We report here the elastic constant C11, mean nearest-neighbour distance and elastic constant C12 of 11 elemental crystals, as calculated at the MACE-MPA-0 level in MACE.

| crystal | structure | C11 (GPa) | mean nearest-neighbour distance (Å) | C12 (GPa) |
|---|---|---|---|---|
| In | fcc | 31.07 | 3.38 | 28 |
| Cd | fcc | 49.30 | 3.17 | 26 |
| Mg | hcp | 62.59 | 3.18 | 28 |
| Sn | I4_1/amd | 69.40 | 3.08 | 43 |
| Ti | bcc | 71.16 | 2.81 | 95 |
| Zn | fcc | 93.47 | 2.77 | 47 |
| Si | P6_3/mmc | 158.60 | 2.37 | 58 |
| Be | hcp | 317.37 | 2.20 | 90 |
| Co | hcp | 330.51 | 2.48 | 153 |
| Tc | fcc | 366.24 | 2.75 | 223 |
| Os | hcp | 851.26 | 2.69 | 224 |

A higher elastic constant C12 is, on the whole, accompanied by a higher elastic constant C11. The comparison of Ti with Si runs counter to this trend. Although Ti has the higher elastic constant C12 of the two (95 GPa against 58 GPa), its elastic constant C11 is lower (71.16 GPa against 158.60 GPa). Values of the elastic constant C11 range from 31.07 GPa for In to 851.26 GPa for Os.